## Minimum direct gaps of crystals of three elements

Using SIESTA with PBE, we computed the minimum direct gaps of 9 crystals of three elements. The table summarizes the results. Prior to these calculations, each structure was relaxed using LDA. The mean atomic mass column is taken from the formulas rather than computed.

```
crystal   structure  mean atomic mass (u)  minimum direct gap (eV)
TiSi7C8        P3m1                  21.3                      1.5
ScInO3         P3m1                  41.6                      2.4
ZnCdTe2         R3m                 108.2                      1.1
Si5GeC6        P3m1                  23.8                      3.1
InHO2          Pnnm                  37.0                      2.2
Al3BAs4         R3m                  48.9                      0.5
TaAlO4        P-4m2                  45.3                      3.1
Lu2Si3O9   P6_3/mcm                  41.3                      4.8
Ba3W2O9        R-3c                  66.0                      3.5
```

The largest minimum direct gap in the table belongs to Lu2Si3O9 (4.8 eV), the smallest to Al3BAs4 (0.5 eV). Within this set, mean atomic mass and minimum direct gap appear unrelated. Averaged over the 5 entries that contain oxygen, the minimum direct gap is 3.2 eV. For the rest it is 1.6 eV. ScInO3 and Lu2Si3O9 have nearly the same mean atomic mass (41.6 u and 41.3 u) but clearly different minimum direct gaps (2.4 eV and 4.8 eV).